The following table holds results for 12 point defects in crystals that contain oxygen, namely their maximum gap near the Fermi level and defect formation energy. These were computed with PBEsol in Quantum ESPRESSO.

```
crystal     crystal structure                                                               defect  max. gap near the Fermi level (eV)  defect formation energy (eV)
ZrTiO4                  I-4m2  Zr vacancy, −1% biaxial strain in the (001) plane, cell of 29 atoms                                2.23                        16.430
LiTaO3                    R3c                                  Li-on-Ta antisite, cell of 40 atoms                                3.56                        13.830
AlGaO3                    R32                                         Ga vacancy, cell of 39 atoms                                3.76                         9.032
Mg4HfTiO8              P222_1                            O vacancy (site 2 of 4), cell of 27 atoms                                2.51                         6.409
BaLaAlO4                 I4mm                            O vacancy (site 1 of 3), cell of 34 atoms                                2.66                         6.234
SiO2                       P1                            O vacancy (site 3 of 8), cell of 23 atoms                                5.05                         5.675
Sr2ScVO6                 I4/m                                   V-on-Sr antisite, cell of 30 atoms                                1.56                         3.499
Sc2AlInO6                  R3                                    Sc interstitial, cell of 41 atoms                                2.42                         1.749
BaSr2Hf3O9             P4/mmm                                  Ba-on-Sr antisite, cell of 30 atoms                                3.72                        -0.123
Ti3N2O3                  Cmcm                                    Li interstitial, cell of 49 atoms                                1.63                        -1.536
KLiBi2O6                   R3                                    Bi interstitial, cell of 31 atoms                                0.43                        -2.554
ScAlGa2O6                  Cm                    Sc-on-Ga antisite (site 2 of 2), cell of 30 atoms                                3.57                        -4.033
```

The maximum gap near the Fermi level ranges from 0.43 eV for the Bi interstitial in KLiBi2O6 to 5.05 eV for the O vacancy in SiO2. The values in the table do not show any clear tendency linking the maximum gap near the Fermi level with the defect formation energy. Although the Li-on-Ta antisite in LiTaO3 and the Sc-on-Ga antisite in ScAlGa2O6 are close in maximum gap near the Fermi level (3.56 eV and 3.57 eV), their defect formation energy is clearly not the same, at 13.830 eV for the Li-on-Ta antisite in LiTaO3 and -4.033 eV for the Sc-on-Ga antisite in ScAlGa2O6.